**The volume per atom, formation energy and band gap of crystals of space group Cmmm that contain oxygen**

None of the values in this table are measured. The volume per atom, formation energy and band gap of these 8 crystals of space group Cmmm that contain oxygen come from TPSS calculations carried out in VASP.

```
crystal,volume per atom (Å³),formation energy (eV/atom),band gap (eV)
GeSnO4,11.0,-1.707,0.880
TiSiO4,9.3,-2.848,1.087
HfGeO4,11.2,-2.567,1.621
NaLiTa2O6,11.8,-2.629,2.402
InWO4,12.4,-1.766,0.000
Ta2O5,14.1,-2.820,2.200
ZrGeO4,11.4,-2.492,1.416
SiGeO4,8.8,-2.198,2.876
```

The volume per atom and the formation energy of these crystals do not follow each other in any clear way. Of all the crystals listed, Ta2O5 has the largest volume per atom (14.1 Å³) and SiGeO4 the smallest (8.8 Å³). With 11.0 Å³ and 11.2 Å³, GeSnO4 and HfGeO4 are almost equal in volume per atom, yet the formation energy is −1.707 eV/atom for GeSnO4 and −2.567 eV/atom for HfGeO4.